The table lists the volume per atom and density of 15 crystals that contain iridium, calculated with PBEsol in VASP. The mean atomic masses were not computed but derived from the formulas.

```
crystal               volume per atom (Å³)  density (g/cm³)  mean atomic mass (u)
BaNaIrH6 (F-43m)                     12.87             5.14                  39.8
Sr2Ir (antifluorite)                 30.33             6.71                 122.5
CaIrO3 (Cmcm)                        11.19             8.32                  56.1
CaIrN2 (R-3m)                        11.35             9.52                  65.1
IrO2 (rutile)                        10.60            11.71                  74.7
IrS (NiAs type)                      14.87            12.52                 112.1
Cd3Ir (Cu3Au type)                   17.35            12.67                 132.4
AuIrO2 (R-3m)                        13.00            13.45                 105.3
LaIr3B2 (P6/mmm)                     13.70            14.89                 122.9
Rh3Ir (Cu3Au type)                   13.64            15.25                 125.2
ZnIr (WC type)                       13.72            15.59                 128.8
IrB (WC type)                        10.69            15.77                 101.5
IrRu (R-3m)                          13.70            17.77                 146.6
IrRu (WC type)                       13.69            17.79                 146.6
CoPt9Ir6 (Cm)                        14.42            21.36                 185.5
```

At 30.33 Å³, the volume per atom of Sr2Ir is the largest in the table. At 10.60 Å³, that of IrO2 is the smallest. Most crystals with a larger volume per atom also have a higher mean atomic mass, with some exceptions. Sr2Ir and IrRu (R-3m) go against this. Sr2Ir has the larger volume per atom (30.33 Å³ against 13.70 Å³), yet its mean atomic mass, 122.5 u, is lower than that of IrRu (R-3m), 146.6 u. With volumes per atom of 12.87 Å³ and 13.00 Å³, BaNaIrH6 and AuIrO2 are close in volume per atom. Their mean atomic masses, 39.8 u and 105.3 u, differ clearly.